12 point defects in crystals that contain oxygen. Columns: outward shift of the neighbours and gap between filled and empty levels. Values calculated with r2SCAN, run in VASP 6.6.1.

| crystal | crystal structure | defect | mean outward shift of neighbours (Å) | gap between filled and empty levels (eV) |
|---|---|---|---|---|
| Hf2SiSnO8 | Cmm2 | Si-on-Hf antisite (site 1 of 2), cell of 24 atoms | -0.19 | 2.9 |
| K6Si2O7 | P2_1/c | O vacancy (site 4 of 4), cell of 29 atoms | -0.12 | 2.6 |
| MgZn3O4 | Pm-3m | O vacancy (next to 6 Zn), cell of 31 atoms | -0.08 | 2.0 |
| Zr3GeO8 | I-42m | Ge-on-Zr antisite (8-fold site), cell of 24 atoms | -0.06 | 2.6 |
| GeSn3O8 | R-3 | O vacancy (next to 1 Ge and 2 Sn), cell of 23 atoms | -0.05 | 1.5 |
| HfO2 | P4_2/mnm | O vacancy, cell of 23 atoms | -0.02 | 1.5 |
| LiNbO3 | R3c | Nb-on-Li antisite, cell of 40 atoms | 0.00 | 0.0 |
| HfSnO4 | I4_1md | Hf-on-Sn antisite, cell of 24 atoms | 0.00 | 3.3 |
| Mg5ZnO6 | P-6m2 | O vacancy (site 2 of 4), cell of 35 atoms | 0.02 | 1.2 |
| MgZn2Cd3O6 | P3m1 | Cd vacancy (site 3 of 3), cell of 35 atoms | 0.05 | 0.0 |
| Fe2Se3O9 | P6_3/m | Fe vacancy, cell of 27 atoms | 0.13 | 0.0 |
| NaCrO2 | R-3m | Cr vacancy, cell of 27 atoms | 0.22 | 0.4 |

3 crystals contain tin. Their mean gap between filled and empty levels is 2.6 eV, against 1.1 eV for the rest. Crystals with a larger gap between filled and empty levels mostly have a smaller outward shift of the neighbours. Exception: the Hf-on-Sn antisite in HfSnO4 has the larger gap between filled and empty levels (3.3 eV vs 2.0 eV for the O vacancy in MgZn3O4), but its outward shift of the neighbours is larger (0.00 Å vs -0.08 Å).